# Density of states near the Fermi level and substitution energy of point defects in crystals that contain carbon

Listed below are 10 point defects in crystals that contain carbon with their density of states near the Fermi level and substitution energy, as calculated with r2SCAN in the unnamed code.

| crystal | crystal structure | defect | DOS within 0.4 eV of the Fermi level (states/eV per atom) | substitution energy (eV) |
|---|---|---|---|---|
| Zr2Ta5C7 | R-3m | F-doped, cell of 42 atoms | 0.256 | -2.494 |
| WC | WC type | O-doped, cell of 36 atoms | 0.098 | -1.808 |
| Ti3WC2 | Ima2 | N-doped, cell of 24 atoms | 0.587 | -1.334 |
| TaC | rock salt | Sc-doped, cell of 54 atoms | 0.278 | -1.289 |
| WSiC2 | R3m | Al-doped, cell of 28 atoms | 0.339 | -0.255 |
| ThB2C | R-3m | O-doped, cell of 24 atoms | 0.265 | -0.149 |
| GeSn2C | Cm | B-doped, cell of 36 atoms | 0.094 | 0.291 |
| Nb2AlC | P6_3/mmc | Sn-doped, cell of 32 atoms | 0.351 | 0.410 |
| NbSi3C4 | P3m1 | P-doped, cell of 32 atoms | 0.259 | 0.812 |
| Hf8CN4 | R-3m | W-doped, cell of 52 atoms | 0.420 | 2.090 |

The density of states near the Fermi level ranged from 0.094 states/eV per atom for B-doped GeSn2C to 0.587 states/eV per atom for N-doped Ti3WC2. In these data, the substitution energy did not follow the density of states near the Fermi level in any recognisable way. For F-doped Zr2Ta5C7 the density of states near the Fermi level came to 0.256 states/eV per atom and for P-doped NbSi3C4 to 0.259 states/eV per atom, almost the same, yet the substitution energy was -2.494 eV for F-doped Zr2Ta5C7 and 0.812 eV for P-doped NbSi3C4. The defects were taken as neutral, and their energies were given for atoms exchanged with the pure elements.